The table below holds the elastic constant C44, Young's modulus, density and elastic constant C12 of 8 crystals of space group P4mm that contain selenium. All values were calculated with PET-OMAD-S in UPET 0.3.1.

```
crystal,C44 (GPa),Young's modulus (GPa),density (g/cm³),C12 (GPa)
Hf2Si2SeS,84,197.84,8.571,94.27
Zr2Si2SeS,75,186.48,5.603,81.99
Hf2Ge2SeS,69,178.46,9.629,96.62
Zr2Ge2SeS,65,172.06,6.759,90.01
Ti2Ge2SeS,64,175.48,6.113,93.92
Li2Cu2TeSe,18,49.12,5.650,8.34
Na2Zn2SiSe,6,31.74,3.852,8.23
Cu2Ag2TeSe,1,19.82,8.384,53.19
```

Of the crystals listed, Hf2Ge2SeS has the highest density, at 9.629 g/cm³, and Na2Zn2SiSe the lowest density, at 3.852 g/cm³. Where the density is higher, the elastic constant C12 is mostly higher too. The tendency does not hold for Cu2Ag2TeSe and Ti2Ge2SeS: the density of Cu2Ag2TeSe is higher (8.384 g/cm³ against 6.113 g/cm³), but its elastic constant C12, 53.19 GPa, is lower than that of Ti2Ge2SeS, 93.92 GPa. Calculations of this kind do not show whether all of these crystals can be made, and some exist only on paper.